So far I have finished 7 films with (110) faces. The table shows their ionisation energy, electron affinity and minimum direct gap, all calculated with LAK in VASP. For the structures I used geometries previously relaxed with r2SCAN.

| crystal | crystal structure | film | ionisation energy (eV) | electron affinity (eV) | minimum direct gap (eV) |
|---|---|---|---|---|---|
| InAs(110) | zinc blende | 8.6 Å | 5.205 | 3.9 | 1.32 |
| CaC2(110) | I4/mmm | 8.1 Å | 5.227 | 3.1 | 2.51 |
| BAs(110) | zinc blende | 15.2 Å | 5.366 | 4.6 | 1.86 |
| GaP(110) | zinc blende | 11.5 Å | 5.729 | 4.0 | 2.43 |
| RbNaF2(110) | P4/mmm | 13.2 Å | 5.955 | 0.7 | 5.22 |
| TiO2(110) | I4_1/amd | 4.0 Å | 6.369 | 4.0 | 2.36 |
| LiCl(110) | rock salt | 14.3 Å | 7.160 | 1.3 | 5.83 |

I see a general tendency for a larger minimum direct gap to go with a smaller electron affinity. I note an exception in GaP(110) compared with InAs(110): its minimum direct gap is larger (2.43 eV versus 1.32 eV), while its electron affinity is larger (4.0 eV versus 3.9 eV). I find the largest minimum direct gap for LiCl(110), at 5.83 eV, and the smallest minimum direct gap for InAs(110), at 1.32 eV.